## Computed defect formation energy and outward shift of the neighbours for point defects in crystals that contain silicon

The table lists the defect formation energy and outward shift of the neighbours of 13 point defects in crystals that contain silicon, calculated with MACE-MPA-0 in MACE 0.3.16.

```
crystal,crystal structure,defect,defect formation energy (eV),mean outward shift of neighbours (Å)
Si2GeSn,P3m1,"Sn vacancy, cell of 35 atoms",1.978,-0.452
SiGe3,P-4m2,"Ge vacancy (next to 2 Ge and 2 Si), cell of 31 atoms",2.248,-0.314
SiGe,P6_3mc,"Ge vacancy (site 1 of 2), cell of 31 atoms",2.189,-0.294
Si3Ge2C5,P3m1,"C-on-Ge antisite (site 1 of 2), cell of 40 atoms",2.597,-0.254
Si2Ge,C2/m,"Si vacancy (site 2 of 4), cell of 35 atoms",2.191,-0.248
SiGe2SnO8,Cmmm,"O vacancy (next to 2 Ge and 1 Sn), cell of 23 atoms",3.906,-0.199
ZrHfSi2O8,I-4m2,"O vacancy (site 2 of 2), cell of 35 atoms",5.628,-0.153
Si2GeN4,Cc,"Si-on-Ge antisite, cell of 28 atoms",-2.487,-0.089
Ba4Mg2In2Si3Ge,Fmm2,"Ge-on-Mg antisite (next to 1 Ge and 2 Si), cell of 24 atoms",-0.136,-0.074
CoNiSi4,P4/mmm,"Co-on-Si antisite, cell of 24 atoms",0.612,-0.032
TiNbSi4,F222,"Si-on-Nb antisite, cell of 36 atoms",3.840,0.038
Si2Ge3Sn,I-4m2,"Ge-on-Si antisite, cell of 30 atoms",-0.117,0.052
TiPd5Si,P4/mmm,"Pd-on-Si antisite, cell of 28 atoms",3.099,0.098
```

Of all entries, the defect formation energy is highest for the O vacancy in ZrHfSi2O8, at 5.628 eV, and lowest for the Si-on-Ge antisite in Si2GeN4, at -2.487 eV. Sorting by outward shift of the neighbours leaves the defect formation energy without a recognizable pattern. Of the entries, 9 contain germanium. Their mean defect formation energy is 1.374 eV, compared with 3.295 eV for the remainder.

All defects are neutral. Energies refer to exchange of atoms with the pure elements.